## Volume per atom and density of crystals of space group R-3m, as calculated

What you see in the table are the volume per atom and density of 6 crystals of space group R-3m, calculated with vdW-DF-cx using SIESTA. Unlike the other columns, the mean atomic mass is fixed by the formula alone.

\begin{tabular}{lrrr}
\hline
crystal & volume per atom (Å³) & density (g/cm³) & mean atomic mass (u) \\
\hline
GeBi2As2I2 & 30.24 & 7.0 & 128 \\
GeBi2P2I2 & 28.53 & 6.7 & 115 \\
Sb2Te3 & 32.74 & 6.4 & 125 \\
Sb2Se3 & 27.23 & 5.9 & 96 \\
GaCuSe2 & 23.36 & 5.2 & 73 \\
Sb2S3 & 24.06 & 4.7 & 68 \\
\hline
\end{tabular}

If you sort by volume per atom, the mean atomic mass tends to climb along with it. It is a tendency, not a strict rule. Sb2Te3 and GeBi2As2I2 go against the trend. Sb2Te3 has the larger volume per atom of the two (32.74 Å³ versus 30.24 Å³), but its mean atomic mass of 125 u is lower than the 128 u we get for GeBi2As2I2. The volume per atom spans from 23.36 Å³ for GaCuSe2 up to 32.74 Å³ for Sb2Te3.